A table of lattice parameter a, band gap and formation energy for crystals of space group Imm2

Here we look at 6 crystals of space group Imm2. For each one, the table gives the lattice parameter a, band gap and formation energy as calculated with N12 using VASP.

\begin{tabular}{lrrr}
\hline
crystal & a (Å) & band gap (eV) & formation energy (eV/atom) \\
\hline
Al3SbAs2 & 4.096 & 1.1 & -0.2048 \\
ZrCrMoN3 & 2.889 & 0.0 & -0.5737 \\
Al3BiAs2 & 4.139 & 0.6 & -0.0929 \\
ZrWMoN3 & 2.879 & 0.0 & -0.4166 \\
Al3As2P & 3.927 & 1.5 & -0.3871 \\
ZrVMoN3 & 2.880 & 0.0 & -0.6724 \\
\hline
\end{tabular}

Next, compare formation energy and lattice parameter a. In this table, a higher formation energy usually goes along with a larger lattice parameter a. Looking closely, ZrWMoN3 and ZrCrMoN3 do not fit the pattern. The formation energy is −0.4166 eV/atom for ZrWMoN3 and −0.5737 eV/atom for ZrCrMoN3, while the lattice parameter a is 2.879 Å for ZrWMoN3 and 2.889 Å for ZrCrMoN3, so the lattice parameter a of ZrWMoN3 is smaller.